The table below lists the band gap, ionisation energy and electron affinity of 10 films that contain oxygen, as I calculated them with HSE06@PBE in GPAW. I had relaxed the crystal structures with PBEsol before these calculations.

| crystal | crystal structure | film | band gap (eV) | ionisation energy (eV) | electron affinity (eV) |
|---|---|---|---|---|---|
| SnO2(001) | rutile | 9.6 Å | 2.3 | 7.979 | 5.73 |
| ZnCdO2(100) | Pmn2_1 | 10.2 Å | 2.2 | 7.167 | 5.01 |
| SiGeO4(100) | Cmmm | 12.1 Å | 4.8 | 9.447 | 4.65 |
| AlGa2InO6(100) | – | 13 Å, Al at the surface | 3.7 | 7.880 | 4.21 |
| Al2O3(11-20) | R3m | 7.5 Å | 5.0 | 8.042 | 3.07 |
| Si2N2O(010) | Cmc2_1 | 11.0 Å | 4.6 | 7.540 | 2.91 |
| HfSiO4(110) | I4_1/amd | 11.6 Å | 6.4 | 9.191 | 2.80 |
| AlHO2(001) | Pa-3 | 9.5 Å | 6.0 | 8.275 | 2.27 |
| LiSiNO(100) | Pca2_1 | 7.8 Å | 5.0 | 7.007 | 2.00 |
| ZrHfO4(100) | Pmmn | 3.6 Å | 5.5 | 7.267 | 1.77 |

I find that a larger electron affinity usually goes with a smaller band gap here. One deviation concerns HfSiO4(110) and LiSiNO(100): with 2.80 eV against 2.00 eV, HfSiO4(110) has the larger electron affinity, yet its band gap, 6.4 eV, is larger than the 5.0 eV of LiSiNO(100). The band gap ranges from 2.2 eV for ZnCdO2(100) to 6.4 eV for HfSiO4(110).